## Computed effective electron mass, minimum direct gap and effective hole mass for crystals of space group R3m

Below are 11 crystals of space group R3m with their effective electron mass, minimum direct gap and effective hole mass. We computed them with PBEsol, using Quantum ESPRESSO. The column with mean atomic mass needs no calculation. The formula fixes it.

```json
[
  {"crystal": "TiSnPb2O6", "mean atomic mass (u)": 67.7, "electron mass (mₑ)": 0.85, "minimum direct gap (eV)": 2.68, "hole mass (mₑ)": 0.748},
  {"crystal": "ScAl2Ga2N5", "mean atomic mass (u)": 30.8, "electron mass (mₑ)": 0.24, "minimum direct gap (eV)": 2.57, "hole mass (mₑ)": 0.696},
  {"crystal": "SrMgSO", "mean atomic mass (u)": 40.0, "electron mass (mₑ)": 0.30, "minimum direct gap (eV)": 2.24, "hole mass (mₑ)": 0.616},
  {"crystal": "Mg4CdSe2S3", "mean atomic mass (u)": 46.4, "electron mass (mₑ)": 0.21, "minimum direct gap (eV)": 2.11, "hole mass (mₑ)": 0.571},
  {"crystal": "Zn3Be2SeS4", "mean atomic mass (u)": 42.1, "electron mass (mₑ)": 0.22, "minimum direct gap (eV)": 2.70, "hole mass (mₑ)": 0.474},
  {"crystal": "Mg5TeS4", "mean atomic mass (u)": 37.7, "electron mass (mₑ)": 0.24, "minimum direct gap (eV)": 1.08, "hole mass (mₑ)": 0.434},
  {"crystal": "Zn4PbTe4Se", "mean atomic mass (u)": 105.8, "electron mass (mₑ)": 0.61, "minimum direct gap (eV)": 0.63, "hole mass (mₑ)": 0.317},
  {"crystal": "Al3Ga4P7", "mean atomic mass (u)": 41.2, "electron mass (mₑ)": 0.36, "minimum direct gap (eV)": 1.76, "hole mass (mₑ)": 0.275},
  {"crystal": "MgZn3CdTe5", "mean atomic mass (u)": 97.1, "electron mass (mₑ)": 0.09, "minimum direct gap (eV)": 0.94, "hole mass (mₑ)": 0.256},
  {"crystal": "Si3Ge2", "mean atomic mass (u)": 45.9, "electron mass (mₑ)": 0.28, "minimum direct gap (eV)": 0.84, "hole mass (mₑ)": 0.147},
  {"crystal": "AlGa6As5P2", "mean atomic mass (u)": 63.0, "electron mass (mₑ)": 0.06, "minimum direct gap (eV)": 0.75, "hole mass (mₑ)": 0.138}
]
```

In most cases, the crystal with the larger minimum direct gap also has the larger effective hole mass. Not all crystals follow this. Zn3Be2SeS4 has a larger minimum direct gap than ScAl2Ga2N5, 2.70 eV against 2.57 eV. Its effective hole mass, 0.474 mₑ, is still smaller than the 0.696 mₑ of ScAl2Ga2N5. TiSnPb2O6 and Zn3Be2SeS4 have nearly the same minimum direct gap (2.68 eV and 2.70 eV). Their effective hole mass differs clearly: 0.748 mₑ against 0.474 mₑ.